## Volume per atom and band gap for a set of crystals of space group P-43m

For 13 crystals of space group P-43m, we calculated the volume per atom and band gap with r2SCAN as implemented in the unnamed code.

```
crystal,volume per atom (Å³),band gap (eV)
Ga3AlAs4,22.79,1.30
Ga4SbP3,22.23,0.74
Ga3InP4,21.56,1.60
Si7Ge,20.44,0.58
Be4Te3S,20.41,2.26
Al3BP4,18.14,1.31
GaB3As4,15.82,0.72
B4As3N,11.51,0.30
Ga3AlN4,11.13,2.82
Hf3TiO8,10.73,3.91
Zr3SiO8,10.60,4.40
B4AsN3,7.72,1.04
Ti4H7,7.64,0.00
```

The band gap does not follow the volume per atom in any clear way here. Zr3SiO8 shows the largest band gap, 4.40 eV. At the other end, Ti4H7 has the smallest band gap, 0.00 eV.